These 7 crystals of three elements are listed with their Fermi velocity, net spin moment per atom and density of states near the Fermi level, which we calculated with r2SCAN in the unnamed plane-wave code. The mean atomic mass column comes from the formula alone, not from the calculations.

```
crystal	structure	mean atomic mass (u)	mean Fermi velocity (×10⁵ m/s)	net moment per atom (μB)	DOS within 0.2 eV of the Fermi level (states/eV per atom)
KPrH2	P-3m1	46	1.514	0.84	1.119
TmLuIn2	Heusler	143	1.601	0.38	2.407
MnRu2Ge	Heusler	82	3.390	0.77	0.604
MnNi2Ge	Heusler	61	5.056	1.09	0.544
TaRuGe2	Heusler	107	5.226	0.50	0.524
Fe2NiSn	F-43m	72	5.368	1.40	0.412
MnPdSb	half-Heusler	94	8.619	1.41	0.299
```

Net spin moment per atom and density of states near the Fermi level roughly move against each other: where the net spin moment per atom is larger, the density of states near the Fermi level is mostly lower. Take KPrH2 and TaRuGe2: the net spin moment per atom is larger for KPrH2 (0.84 μB against 0.50 μB), but the density of states near the Fermi level is higher (1.119 states/eV per atom against 0.524 states/eV per atom). The largest net spin moment per atom belongs to MnPdSb, at 1.41 μB, and the smallest net spin moment per atom to TmLuIn2, at 0.38 μB.